Calculated density, volume per atom and formation energy for crystals that contain gallium

Listed below are 13 crystals that contain gallium together with their density, volume per atom and formation energy. The values come from PBEsol calculations performed in Quantum ESPRESSO. The mean atomic mass requires no calculation beyond the chemical formula of each crystal.

\begin{tabular}{lrrrrr}
\hline
crystal & structure & density (g/cm³) & volume per atom (Å³) & mean atomic mass (u) & formation energy (eV/atom) \\
\hline
Y2AlGaN4 & R3m & 5.919 & 11.59 & 41 & -1.14 \\
Al3GaSb3P & Amm2 & 4.251 & 26.70 & 68 & -0.15 \\
Ga2PN & R3m & 4.924 & 15.55 & 46 & -0.25 \\
Al3GaO6 & R3 & 4.623 & 8.86 & 25 & -2.82 \\
ScGaCu2O4 & P312 & 5.418 & 11.71 & 38 & -1.88 \\
Sc2GaN3 & P6\_3/mmc & 4.488 & 12.44 & 34 & -1.37 \\
GaIn3N4 & C2/m & 8.296 & 11.76 & 59 & 0.09 \\
Ga3Sb2As & I-4m2 & 5.510 & 26.50 & 88 & -0.16 \\
AlGa2In3P6 & P3m1 & 4.244 & 22.72 & 58 & -0.29 \\
NbGa10Mo & R-3 & 7.715 & 15.89 & 74 & -0.15 \\
GaIn3As4 & R3m & 5.519 & 26.85 & 89 & -0.21 \\
Ga4AsP3 & Cm & 4.474 & 20.73 & 56 & -0.38 \\
Ga2Au & antifluorite & 9.949 & 18.72 & 112 & -0.25 \\
\hline
\end{tabular}

The largest volume per atom in the table belongs to GaIn3As4 (26.85 Å³), and the smallest to Al3GaO6 (8.86 Å³). In general, the mean atomic mass rises with the volume per atom, though not in every case. One departure concerns Al3GaSb3P and Ga2Au. The volume per atom is 26.70 Å³ for Al3GaSb3P and 18.72 Å³ for Ga2Au, while the mean atomic mass is 68 u and 112 u respectively, so the mean atomic mass of Al3GaSb3P is lower despite the larger volume per atom.